The density of states near the Fermi level and formation energy of 11 crystals of two elements are given in the table below. None of these values is measured: each was calculated with revPBE in ABINIT.

```
crystal    structure  DOS within 0.2 eV of the Fermi level (states/eV per atom)  formation energy (eV/atom)
NbP      zinc blende                                                      1.116                     −0.0849
LuMg3     Cu3Au type                                                      0.787                     −0.0191
CaSi2         P6/mmm                                                      0.539                     −0.2768
BeAl         WC type                                                      0.395                      0.3135
BeAl       CsCl type                                                      0.335                      0.2780
AlRh       CsCl type                                                      0.294                     −1.0715
NbP          WC type                                                      0.265                     −0.9915
CaSi2      CdI2 type                                                      0.174                     −0.3440
CaSi2           R-3m                                                      0.167                     −0.3648
NbN          WC type                                                      0.109                     −1.0164
TaN          WC type                                                      0.033                     −1.0102
```

Broadly speaking, the formation energy and the density of states near the Fermi level rise together, though there are some exceptions. BeAl (WC type) goes against this. Its formation energy is higher than that of NbP (zinc blende) (0.3135 eV/atom against −0.0849 eV/atom), yet its density of states near the Fermi level is lower (0.395 states/eV per atom against 1.116 states/eV per atom). The density of states near the Fermi level is highest for NbP (zinc blende), at 1.116 states/eV per atom, and lowest for TaN, at 0.033 states/eV per atom.